### Computed Poisson's ratio, volume per atom and bulk modulus for crystals that contain chlorine

For 10 crystals that contain chlorine, the Poisson's ratio, volume per atom and bulk modulus were calculated with PET-MAD-S 1.6+D3(BJ) using UPET and are given below.

| crystal | Poisson's ratio | volume per atom (Å³) | bulk modulus (GPa) |
|---|---|---|---|
| AgBiPCl (R3m) | 0.4271 | 23.122 | 51.05 |
| HgH4C3NCl2 (P-1) | 0.3367 | 13.800 | 12.82 |
| I3ClF12 (Cm) | 0.3344 | 16.250 | 20.48 |
| Ga2Te2ICl (P2/m) | 0.3065 | 31.902 | 18.63 |
| La2BrCl5 (Pm) | 0.2843 | 27.019 | 35.78 |
| Bi4S4Br3Cl (Pm) | 0.2755 | 27.076 | 23.27 |
| CaCl2 (CdI2 type) | 0.2630 | 27.640 | 17.72 |
| CaMgCl4 (C2/m) | 0.2557 | 24.690 | 22.15 |
| LiAsCl6 (R-3) | 0.2464 | 21.680 | 22.39 |
| Al2Se2BrCl (Pmm2) | 0.1799 | 22.522 | 32.09 |

In this table, the Poisson's ratio and the volume per atom show no clear relation. Of the crystals listed, Ga2Te2ICl has the largest volume per atom (31.902 Å³) and HgH4C3NCl2 the smallest (13.800 Å³).